Calculated density of states near the Fermi level, mean nearest-neighbour distance and work function for films with (100) faces

Below you will find density of states near the Fermi level, mean nearest-neighbour distance and work function of 7 films with (100) faces. The numbers come from r2SCAN calculations run in the unnamed code.

```
crystal,crystal structure,film,DOS within 0.2 eV of the Fermi level (states/eV per atom),mean nearest-neighbour distance (Å),work function (eV)
Sc2AlSi2(100),P4/mbm,19.6 Å,0.43,2.5492,3.6
Al3NiRu(100),I4mm,9.2 Å,0.43,2.4585,4.0
SiGe4Sn3(100),–,"11 Å, Si at the surface",0.41,2.6395,4.3
AlCuAg(100),Imm2,9.1 Å,0.37,2.5624,4.3
TiTa2Si2(100),P4/mbm,9.9 Å,0.68,2.5142,4.3
Rh2Ru5(100),C2/m,4.4 Å,1.48,2.5009,4.7
WO2(100),rutile,7.5 Å,0.38,1.9341,6.1
```

There is no obvious pattern connecting mean nearest-neighbour distance with density of states near the Fermi level in the table.